The defect formation energy and maximum shift of a host atom of 12 point defects in crystals that contain oxygen were calculated with MACE-MPA-0+D3(BJ), using MACE, and are collected in the table.

```
crystal,crystal structure,defect,defect formation energy (eV),max. shift of a host atom (Å)
MgZnO2,R-3m,"Mg-on-Zn antisite, cell of 32 atoms",-3.04,0.03
ScBiTeO2,Fmm2,"Bi-on-Sc antisite, −2% biaxial strain in the (110) plane, cell of 25 atoms",4.77,0.09
MgZn2O3,P3m1,"Zn interstitial, +0.75% biaxial strain in the (0001) plane, cell of 25 atoms",3.41,0.22
Bi2SeO2,I4/mmm,"O vacancy, cell of 24 atoms",3.36,0.19
InGaZnO4,R3m,"Zn interstitial, cell of 29 atoms",3.09,0.73
ZnO,zinc blende,"O vacancy, cell of 31 atoms",4.28,0.27
HfGeSn2O8,Pm,"Sn vacancy (site 1 of 2), cell of 23 atoms",11.75,0.21
ZrHfO4,Cmmm,"O vacancy (next to 2 Hf and 1 Zr), cell of 23 atoms",6.33,0.18
HfO2,CdI2 type,"O vacancy, cell of 26 atoms",5.61,0.31
Hg2GeO4,Fddd,"O interstitial, cell of 29 atoms",1.43,0.61
LaAlO3,Imma,"O vacancy (site 1 of 2), cell of 39 atoms",6.34,0.29
MgZnSiO4,Imma,"O vacancy (next to 1 Mg, 2 Si and 1 Zn), cell of 27 atoms",6.67,0.87
```

Within the present data, the defect formation energy gives no clear indication of the maximum shift of a host atom. The smallest maximum shift of a host atom in the table is that of the Mg-on-Zn antisite in MgZnO2 (0.03 Å), and the largest maximum shift of a host atom is that of the O vacancy in MgZnSiO4 (0.87 Å).